## Net spin moment per atom and Fermi velocity across a set of crystals of space group Pmmm that contain platinum

The table below lists the net spin moment per atom and Fermi velocity of 11 crystals of space group Pmmm that contain platinum. All values were calculated with WC in FLEUR. The atomic positions and cell shapes come from an earlier relaxation with PBE. It is worth keeping in mind that these calculations do not show whether every crystal here can be made. Some are known only on paper.

| crystal | net moment per atom (μB) | mean Fermi velocity (×10⁵ m/s) |
|---|---|---|
| MnFeCoPt | 2.15 | 3.4 |
| Co2PdPt | 1.13 | 2.9 |
| FeCoNiPt | 1.40 | 3.4 |
| Fe2PdPt | 1.66 | 4.3 |
| MnNiPdPt | 1.18 | 3.0 |
| Ni2PdPt | 0.54 | 2.5 |
| FeNiPdPt | 1.17 | 3.2 |
| CoCuAgPt | 0.54 | 2.3 |
| NiPdPt2 | 0.40 | 2.7 |
| MnNi2Pt | 1.18 | 2.2 |
| MnFePdPt | 1.87 | 3.1 |

Of all the crystals in the table, MnFeCoPt has the largest net spin moment per atom, at 2.15 μB, and NiPdPt2 has the smallest net spin moment per atom, at 0.40 μB. In this table, a higher Fermi velocity mostly comes with a larger net spin moment per atom. We should read this as a tendency, since not every pair of crystals follows it. We can see an exception when we compare NiPdPt2 with MnNi2Pt. NiPdPt2 has the higher Fermi velocity (2.7 ×10⁵ m/s against 2.2 ×10⁵ m/s), and yet its net spin moment per atom of 0.40 μB is smaller than the 1.18 μB of MnNi2Pt. Let us look at one more case that does not follow the pattern. For FeCoNiPt the Fermi velocity is 3.4 ×10⁵ m/s and for MnFePdPt it is 3.1 ×10⁵ m/s, so FeCoNiPt has the higher Fermi velocity. Even so, its net spin moment per atom of 1.40 μB is smaller than the value of 1.87 μB for MnFePdPt. We can split the table into two groups. The 5 crystals that contain iron have an average net spin moment per atom of 1.65 μB, and the other crystals average 0.83 μB.